This table collects surface energy, mean nearest-neighbour distance, work function and density of states near the Fermi level for 13 films with (110) faces, each calculated with LDA in Quantum ESPRESSO.

| crystal | crystal structure | film | surface energy (J/m²) | mean nearest-neighbour distance (Å) | work function (eV) | DOS within 0.2 eV of the Fermi level (states/eV per atom) |
|---|---|---|---|---|---|---|
| WMo4(110) | I4/m | 4.9 Å | 3.6 | 2.535 | 4.20 | 1.049 |
| Co(110) | fcc | 7.4 Å | 3.1 | 2.322 | 4.75 | 1.030 |
| CuPt(110) | P4mm | 5.8 Å | 2.4 | 2.516 | 5.66 | 0.933 |
| MnS(110) | rock salt | 5.1 Å | 0.9 | 2.267 | 4.63 | 0.917 |
| Mo(110) | bcc | 15.4 Å | 3.3 | 2.646 | 4.86 | 0.779 |
| MnGa(110) | P4/mmm | 7.5 Å | 1.9 | 2.526 | 4.70 | 0.654 |
| HfC(110) | rock salt | 4.9 Å | 4.2 | 2.232 | 3.95 | 0.485 |
| AlCo(110) | CsCl type | 11.9 Å | 2.5 | 2.389 | 5.14 | 0.475 |
| ZrTi4N5(110) | I4/mmm | 8.5 Å | 1.6 | 2.023 | 2.88 | 0.472 |
| Cu(110) | fcc | 6.2 Å | 2.1 | 2.413 | 4.71 | 0.270 |
| HgPd(110) | P4/mmm | 6.3 Å | 1.2 | 2.751 | 4.85 | 0.269 |
| ZrHfC2(110) | P4/mmm | 9.2 Å | 2.1 | 2.255 | 4.29 | 0.186 |
| LiInO(110) | P4/mmm | 6.2 Å | 0.7 | 2.070 | 4.11 | 0.182 |

Crystals with a larger mean nearest-neighbour distance mostly have a larger work function as well. WMo4(110) and Co(110) go against this: WMo4(110) has the larger mean nearest-neighbour distance of the two (2.535 Å against 2.322 Å), yet its work function is smaller, 4.20 eV against 4.75 eV. Likewise, MnGa(110) has a larger mean nearest-neighbour distance than AlCo(110), 2.526 Å compared with 2.389 Å, while its work function is smaller, with 4.70 eV for MnGa(110) and 5.14 eV for AlCo(110). Similar mean nearest-neighbour distances (2.535 Å for WMo4(110), 2.516 Å for CuPt(110)) do not bring similar work functions here: 4.20 eV against 5.66 eV.